Calculations with PBE+D3(BJ) in the unnamed code were carried out for 10 point defects in crystals that contain oxygen. The table gives the resulting outward shift of the neighbours, gap between filled and empty levels and defect formation energy.

| crystal | crystal structure | defect | mean outward shift of neighbours (Å) | gap between filled and empty levels (eV) | defect formation energy (eV) |
|---|---|---|---|---|---|
| NiO2 | P-3m1 | O vacancy, cell of 26 atoms | 0.0 | 0.56 | 0.587 |
| Bi2SeO5 | Aem2 | O vacancy (site 4 of 6), cell of 31 atoms | -0.2 | 1.56 | 2.556 |
| Te6Br2O11 | Cmcm | O vacancy (site 1 of 4), cell of 37 atoms | -0.1 | 1.90 | 2.599 |
| ZnSn3O4 | Pmm2 | O vacancy (next to 4 Sn), cell of 31 atoms | -0.1 | 0.31 | 3.980 |
| MgSn5O6 | Cm | O vacancy (site 2 of 3), cell of 35 atoms | 0.0 | 0.22 | 4.263 |
| LiHO | P4/nmm | Li vacancy, cell of 47 atoms | 0.2 | 0.00 | 5.110 |
| NbI2O | C2 | Nb vacancy, cell of 31 atoms | 0.1 | 0.27 | 5.358 |
| MgSnO2 | Pm | O vacancy (site 4 of 6), cell of 23 atoms | 0.0 | 0.69 | 5.946 |
| WMoO4 | P-6m2 | Mo vacancy, cell of 23 atoms | 0.1 | 0.00 | 6.031 |
| SnPbO3 | Cmcm | Sn vacancy, cell of 29 atoms | 0.3 | 0.64 | 7.596 |

At the two ends of the range in defect formation energy are the O vacancy in NiO2, with 0.587 eV, and the Sn vacancy in SnPbO3, with 7.596 eV. A higher defect formation energy mostly goes together with a larger outward shift of the neighbours in this table. The tendency does not hold for the O vacancy in ZnSn3O4 and the O vacancy in NiO2: with 3.980 eV the defect formation energy of the O vacancy in ZnSn3O4 is higher than the 0.587 eV of the O vacancy in NiO2, while the outward shift of the neighbours of the O vacancy in ZnSn3O4, -0.1 Å, is smaller than that of the O vacancy in NiO2, 0.0 Å. The defects are neutral, and each energy is referenced to the pure elements as the source or sink of the exchanged atoms.